The table lists substitution energy and density of states near the Fermi level for 21 point defects in crystals that contain germanium, calculated with r2SCAN in VASP 6.6.1.

| crystal | crystal structure | defect | substitution energy (eV) | DOS within 0.4 eV of the Fermi level (states/eV per atom) |
|---|---|---|---|---|
| YAuGe | P6_3mc | Hf-doped, cell of 24 atoms | 2.08 | 0.25 |
| WMoSi2Ge2 | Cmmm | Sb-doped, cell of 36 atoms | 1.60 | 0.16 |
| Hf4Co7Ge6 | Im-3m | Ta-doped, cell of 34 atoms | 1.46 | 0.55 |
| Si5Ge3C2 | Cm | Sn-doped, cell of 30 atoms | 1.37 | 0.08 |
| Si4Ge2SnC3 | P3m1 | As-doped, cell of 30 atoms | 1.31 | 0.17 |
| V3Ge | Pm-3n | Sn-doped, cell of 32 atoms | 1.21 | 1.16 |
| Ge7Sn | Amm2 | Tl-doped, cell of 32 atoms | 1.07 | 0.11 |
| Si4GeC | P3m1 | Sb-doped, cell of 24 atoms | 0.69 | 0.11 |
| GeSn | P-3m1 | P-doped, cell of 36 atoms | 0.58 | 0.22 |
| Pt2Ge | P-62m | Au-doped, cell of 27 atoms | 0.46 | 0.16 |
| ThGeSe | I4/mmm | Bi-doped, cell of 30 atoms | 0.37 | 0.22 |
| Ti3Co3SiGe2 | P-6 | Al-doped, cell of 27 atoms | 0.33 | 0.66 |
| Sc5Ge3 | P6_3/mcm | Zr-doped, cell of 32 atoms | 0.28 | 0.60 |
| Ge | Ia-3 | Al-doped, cell of 32 atoms | 0.01 | 0.14 |
| FeGe2 | I4/mcm | Mn-doped, cell of 24 atoms | -0.16 | 0.40 |
| SrPd2Ge2 | I4/mmm | Pt-doped, cell of 25 atoms | -0.26 | 0.51 |
| W2MoSi4Ge2 | Fmm2 | V-doped, cell of 27 atoms | -0.34 | 0.21 |
| WSiGe | Cm | Ga-doped, cell of 45 atoms | -0.38 | 0.17 |
| Mo3Ge | Pm-3n | Nb-doped, cell of 32 atoms | -0.58 | 0.48 |
| TiVGe4 | F222 | Nb-doped, cell of 36 atoms | -0.63 | 0.42 |
| Si3Ge3SnC | Pmm2 | P-doped, cell of 32 atoms | -1.87 | 0.12 |

No consistent trend links substitution energy and density of states near the Fermi level in these data. Of all entries, Hf-doped YAuGe reaches the highest substitution energy, 2.08 eV, while P-doped Si3Ge3SnC has the lowest substitution energy, -1.87 eV. Only neutral defects are considered, and the atoms removed or added are exchanged with the pure elements.